# Calculated density, mean nearest-neighbour distance and formation energy for crystals of space group Cm

rev-vdW-DF2 calculations with VASP were performed for 12 crystals of space group Cm, and the resulting density, mean nearest-neighbour distance and formation energy are given in the table. Mean atomic masses were obtained from the formulae rather than from the calculations.

```
crystal       density (g/cm³)  mean atomic mass (u)  mean nearest-neighbour distance (Å)  formation energy (eV/atom)
MnNi2SnS6               4.727                  48.3                                2.211                     −0.4352
Sn2SeS3                 4.785                  68.8                                2.619                     −0.4636
ZrSnSe2S2               4.870                  72.0                                2.614                     −0.9167
Mo2Sn2Se3S5             5.098                  68.9                                2.474                     −0.4594
Ga2In2Te2SeS            5.167                  91.9                                2.559                     −0.4047
Na2HfSnO4               5.417                  50.9                                2.124                     −2.0967
As2Te2S                 5.457                  87.4                                2.566                     −0.0214
PtSnSe2S2               6.598                  89.3                                2.491                     −0.4266
BiSb3Te5Se              6.636                 129.1                                2.991                     −0.1716
MoTeSe                  7.300                 100.8                                2.606                     −0.4511
Hf2TaTe3S3              7.620                 113.0                                2.620                     −1.0589
NbW3Se4S4               7.702                  90.7                                2.464                     −0.8269
```

The densities range from 4.727 g/cm³ for MnNi2SnS6 to 7.702 g/cm³ for NbW3Se4S4. As a general tendency, crystals whose mean atomic mass is higher also have a higher density. An exception is provided by ZrSnSe2S2 and Na2HfSnO4: ZrSnSe2S2 has the higher mean atomic mass (72.0 u against 50.9 u), yet its density is lower (4.870 g/cm³ against 5.417 g/cm³). ZrSnSe2S2 is found to be less dense than Na2HfSnO4, although its atoms are heavier. This is explained by the larger volume per atom of ZrSnSe2S2, 24.549 Å³ against 15.603 Å³. Averaged over the 6 crystals that contain tin, the density amounts to 5.249 g/cm³. The average over the rest of the table is 6.647 g/cm³. Ga2In2Te2SeS and NbW3Se4S4 have nearly the same mean atomic mass (91.9 u and 90.7 u) but clearly different densities (5.167 g/cm³ and 7.702 g/cm³).